This table gives calculated values of the mean nearest-neighbour distance, work function and density of states near the Fermi level for 13 films with (100) faces, obtained with PBEsol in VASP 6.6.1.

```
crystal          crystal structure                    film  mean nearest-neighbour distance (Å)  work function (eV)  DOS within 0.2 eV of the Fermi level (states/eV per atom)
CdAg3(100)                    Pnnm                  10.0 Å                                2.852                4.47                                                      0.396
Ti4Si3C(100)                     –  13 Å, C at the surface                                2.288                3.02                                                      0.446
InSn(100)                     C2/m                  10.8 Å                                3.226                3.95                                                      0.471
NiPtGe2(100)                Pmn2_1                   5.4 Å                                2.373                4.66                                                      0.546
Al5Ni2(100)                   C2/m                   4.4 Å                                2.383                4.37                                                      0.584
Ni3Sb(100)                    Pmmn                   8.4 Å                                2.533                4.78                                                      0.922
HfFe2Ni2W(100)                   –  8 Å, Fe at the surface                                2.505                4.36                                                      0.966
Fe2Ni3(100)                   C2/m                   7.2 Å                                2.395                4.40                                                      1.057
CoPd(100)                     Pmmn                   6.6 Å                                2.427                4.56                                                      1.124
V3Co2RuSi3(100)               Imm2                   3.9 Å                                2.177                4.46                                                      1.127
Mn2Fe3(100)                   C2/m                  17.2 Å                                2.380                4.19                                                      1.216
CoNi3(100)                  I4/mmm                   6.9 Å                                2.389                4.95                                                      1.519
La2Bi(100)                  I4/mmm                   4.6 Å                                3.258                2.85                                                      1.984
```

CoNi3(100) has the largest work function in the table (4.95 eV). The smallest work function is found for La2Bi(100) (2.85 eV). The table shows no clear relation between mean nearest-neighbour distance and work function. The 6 crystals that contain nickel have a mean work function of 4.59 eV. For the others the mean is 3.93 eV.